Each row of the table below is one of 9 crystals of space group R3m. The columns give the density of states near the Fermi level, volume per atom and density, which we calculated with r2SCAN in VASP 6.6.1.

```
crystal    DOS within 0.2 eV of the Fermi level (states/eV per atom)  volume per atom (Å³)  density (g/cm³)
GeSnPb2                                                          0.2                 34.98             7.19
Ag3Au3Sn2                                                        0.2                 19.26            12.41
Li3Ag3Sn2                                                        0.2                 17.77             6.79
HfTi4CN4                                                         0.4                 10.09             7.21
CuSbSe2                                                          0.5                 25.78             5.53
CdCuSe2                                                          0.6                 24.19             5.73
VGe2Sb                                                           0.8                 20.02             6.59
CuS                                                              0.8                 17.22             4.61
LaY                                                              1.4                 35.20             5.37
```

It was also useful to average by group. For the 3 crystals that contain tin, the mean density of states near the Fermi level came to 0.2 states/eV per atom, compared with 0.8 states/eV per atom for the remaining crystals. The density and the density of states near the Fermi level tended to move in opposite directions. Crystals whose density was higher mostly had a density of states near the Fermi level that was lower. Not all crystals followed this. Compared with Li3Ag3Sn2, HfTi4CN4 had a higher density, 7.21 g/cm³ against 6.79 g/cm³, and still a higher density of states near the Fermi level, 0.4 states/eV per atom against 0.2 states/eV per atom.